Below are minimum direct gaps of 7 crystals of space group P-3m1. None of the values is measured. They were computed in FLEUR MaX-R8.1 with PBE. The geometries are PBE+D3(BJ)-relaxed. Mean atomic mass is derived from the formula. It is not an output of the calculations.

| crystal | mean atomic mass (u) | minimum direct gap (eV) |
|---|---|---|
| HfSnSe4 | 102.2 | 0.95 |
| In2SeS | 85.2 | 0.56 |
| Hf3SnS8 | 75.9 | 1.63 |
| WMoS4 | 68.0 | 1.53 |
| Ga2SeS | 62.6 | 1.21 |
| HfSnO4 | 60.2 | 2.34 |
| Al2SeS | 41.2 | 2.36 |

Sorting by minimum direct gap roughly reverses the order by mean atomic mass. The crystals with a larger minimum direct gap mostly show a lower mean atomic mass. Compare Hf3SnS8 with Ga2SeS. The minimum direct gap of Hf3SnS8 is larger, at 1.63 eV against 1.21 eV. The mean atomic mass of Hf3SnS8 is higher, at 75.9 u against 62.6 u. This breaks the trend. Split the table by whether the crystals contain selenium. The 4 that do average 1.27 eV in minimum direct gap. The rest average 1.83 eV. The largest minimum direct gap belongs to Al2SeS, at 2.36 eV. The smallest belongs to In2SeS, at 0.56 eV.